Below are the band gaps of 11 crystals that contain nitrogen. We calculated them with LDA, using SIESTA. Structural relaxation was done first, with rev-vdW-DF2, not with the method used for the values here. The mean atomic mass is not a calculated result. It follows directly from the formula.

| crystal | mean atomic mass (u) | band gap (eV) |
|---|---|---|
| BSbN2 (P3m1) | 40.1 | 0.0 |
| B6AsN5 (R32) | 17.5 | 1.4 |
| GaB5As3N3 (P-6m2) | 32.5 | 0.3 |
| ScB2N3 (C2/m) | 18.1 | 0.0 |
| ScB7N8 (Amm2) | 14.5 | 1.6 |
| GaB5P3N3 (P-6m2) | 21.6 | 0.6 |
| In3Sb2N (Immm) | 100.3 | 0.0 |
| Sc3AlB2N6 (Amm2) | 22.3 | 0.4 |
| AlBN2 (Pmma) | 16.5 | 2.4 |
| B2PN (P-6m2) | 16.7 | 0.0 |
| GaB5Sb3N3 (P-6m2) | 44.3 | 0.0 |

Down one group of the periodic table the band gap falls step by step: GaB5P3N3 0.6 eV, GaB5As3N3 0.3 eV, GaB5Sb3N3 0.0 eV. On the whole, a crystal with a higher mean atomic mass has a smaller band gap. This is a tendency, not a law. Sc3AlB2N6 is an exception. Its mean atomic mass is higher than that of B2PN (22.3 u against 16.7 u). Yet its band gap is larger: 0.4 eV against 0.0 eV. 3 crystals in the table contain antimony. Their mean band gap is 0.0 eV. The rest average 0.8 eV. A near match in mean atomic mass (16.5 u for AlBN2, 16.7 u for B2PN) does not mean a near match in band gap. Here it is 2.4 eV against 0.0 eV. As a rule, LDA underestimates band gaps compared with measurement.